The 7 point defects in crystals that contain aluminium in the table were treated with PBE+D3 in CP2K, and their change in volume per atom, density of states near the Fermi level and distance to the site's neighbours are given as calculated.

| crystal | crystal structure | defect | change in volume (%) | DOS within 0.4 eV of the Fermi level (states/eV per atom) | mean distance to neighbours (Å) |
|---|---|---|---|---|---|
| AlInSbAs | R3m | P-doped, cell of 28 atoms | -0.8 | 0.07 | 2.532 |
| AlInSbP | R3m | As-doped, cell of 28 atoms | 0.8 | 0.10 | 2.624 |
| Al2PN | R-3m | 14.3% C | -0.3 | 0.17 | 2.109 |
| KNa3Al2In2 | P-4m2 | Pb-doped, cell of 32 atoms | 0.7 | 0.24 | 3.266 |
| AlCu3 | Pmmn | 25% Zn | -0.2 | 0.30 | 2.576 |
| CaAlSi | P-6m2 | Sn-doped, cell of 24 atoms | 2.6 | 0.34 | 2.570 |
| SrAl2 | cubic Laves | 12.5% Ba | 1.2 | 0.49 | 3.477 |

Ordered by density of states near the Fermi level, the crystals fall roughly into the same order of change in volume per atom. AlCu3 with 25% Zn is an exception: its density of states near the Fermi level is higher than that of As-doped AlInSbP (0.30 states/eV per atom against 0.10 states/eV per atom), yet its change in volume per atom is smaller (-0.2 % against 0.8 %). Sn-doped CaAlSi has the largest change in volume per atom in the table, at 2.6 %, and P-doped AlInSbAs the smallest, at -0.8 %.